Collected here are 12 crystals of space group C2/m together with their volume per atom and minimum direct gap, as calculated in GPAW with PBEsol.

```json
[
  {"crystal": "BiS2", "volume per atom (Å³)": 23.1, "minimum direct gap (eV)": 1.2},
  {"crystal": "Rb4PdPtC4", "volume per atom (Å³)": 25.7, "minimum direct gap (eV)": 1.3},
  {"crystal": "Al4SiO8", "volume per atom (Å³)": 9.7, "minimum direct gap (eV)": 4.5},
  {"crystal": "CaV2O6", "volume per atom (Å³)": 14.6, "minimum direct gap (eV)": 2.8},
  {"crystal": "SiSn", "volume per atom (Å³)": 26.9, "minimum direct gap (eV)": 0.3},
  {"crystal": "Sc2Si2O7", "volume per atom (Å³)": 11.5, "minimum direct gap (eV)": 4.6},
  {"crystal": "SnPb5Te6", "volume per atom (Å³)": 32.9, "minimum direct gap (eV)": 0.4},
  {"crystal": "HfTi2SiO8", "volume per atom (Å³)": 10.2, "minimum direct gap (eV)": 1.9},
  {"crystal": "ZnAl4SnO8", "volume per atom (Å³)": 10.6, "minimum direct gap (eV)": 1.4},
  {"crystal": "Pb4Te2SeS", "volume per atom (Å³)": 29.9, "minimum direct gap (eV)": 0.4},
  {"crystal": "KSc2AgO4", "volume per atom (Å³)": 13.1, "minimum direct gap (eV)": 2.8},
  {"crystal": "SiGe7", "volume per atom (Å³)": 22.6, "minimum direct gap (eV)": 0.2}
]
```

The volume per atom ranges from 9.7 Å³ for Al4SiO8 up to 32.9 Å³ for SnPb5Te6. The volume per atom and the minimum direct gap largely run against each other: a larger volume per atom usually comes with a smaller minimum direct gap. CaV2O6 and ZnAl4SnO8 provide a counterexample. The volume per atom of CaV2O6 is larger (14.6 Å³ against 10.6 Å³), but the minimum direct gap of CaV2O6 is larger (2.8 eV against 1.4 eV). SnPb5Te6 and SiGe7 likewise break the trend: SnPb5Te6 has the larger volume per atom (32.9 Å³ against 22.6 Å³), yet its minimum direct gap of 0.4 eV is larger than the 0.2 eV found for SiGe7.